This table covers 15 crystals of four elements. Their formation energy and mean nearest-neighbour distance were obtained from calculations with PBE in CP2K. The mean atomic mass is determined by the formula and is independent of the calculations.

| crystal | structure | mean atomic mass (u) | formation energy (eV/atom) | mean nearest-neighbour distance (Å) |
|---|---|---|---|---|
| Ba3Sn2B6O16 | P-1 | 35.94 | −2.337 | 1.631 |
| Ca2VGeO6 | P4/mmm | 29.97 | −2.388 | 2.051 |
| Ca2VSbO6 | P2_1/c | 34.89 | −2.228 | 2.091 |
| Ba2CdOsO6 | Fm-3m | 67.33 | −1.873 | 2.181 |
| ZrHfMo4N6 | P-3m1 | 61.46 | −0.702 | 2.208 |
| CdRe6GeC2 | P4/mmm | 132.63 | 0.552 | 2.215 |
| Sr2ZrPbO6 | I4/m | 56.97 | −2.481 | 2.219 |
| CoPtSiGe | Pmm2 | 88.68 | −0.245 | 2.396 |
| CoNiRu6Si4 | Pm | 69.70 | −0.357 | 2.410 |
| LaTi2S4I | P4/mmm | 61.22 | −1.415 | 2.503 |
| Al4FeHgSe8 | F-43m | 71.15 | −0.647 | 2.553 |
| CaZrGa2Si2 | Imm2 | 54.49 | −0.383 | 2.569 |
| VW2Si4Ge2 | Cm | 75.14 | −0.170 | 2.593 |
| Nb3As3IBr2 | Cm | 87.80 | −0.347 | 2.607 |
| AuSn2SbS5 | P3m1 | 79.61 | −0.170 | 2.673 |

Of all entries, the largest mean nearest-neighbour distance belongs to AuSn2SbS5 (2.673 Å) and the smallest mean nearest-neighbour distance to Ba3Sn2B6O16 (1.631 Å). A larger mean nearest-neighbour distance tends to go with a higher formation energy, although not in every case. One departure from the trend concerns CaZrGa2Si2 and CdRe6GeC2. The mean nearest-neighbour distance is 2.569 Å for CaZrGa2Si2 and 2.215 Å for CdRe6GeC2, while the formation energy is −0.383 eV/atom and 0.552 eV/atom respectively, so the formation energy of CaZrGa2Si2 is lower. CdRe6GeC2 and Sr2ZrPbO6 have nearly the same mean nearest-neighbour distance (2.215 Å and 2.219 Å) but clearly different values of the formation energy, at 0.552 eV/atom and −2.481 eV/atom.